## Computed values for crystals of space group R-3m: elastic constant C13 and Poisson's ratio

For each of 6 crystals of space group R-3m, the table gives the elastic constant C13 and Poisson's ratio as calculated with PBE in VASP.

| crystal | C13 (GPa) | Poisson's ratio |
|---|---|---|
| TaMoSi2 | 154.9 | 0.3875 |
| KSbS2 | 24.4 | 0.2500 |
| KBiS2 | 23.2 | 0.2507 |
| CsRbF2 | 16.7 | 0.2863 |
| CsRbCl2 | 10.1 | 0.2796 |
| CsRbBr2 | 8.6 | 0.2801 |

In this table the Poisson's ratio and the elastic constant C13 show no clear relation. The highest elastic constant C13 in the table belongs to TaMoSi2, at 154.9 GPa, and the lowest to CsRbBr2, at 8.6 GPa.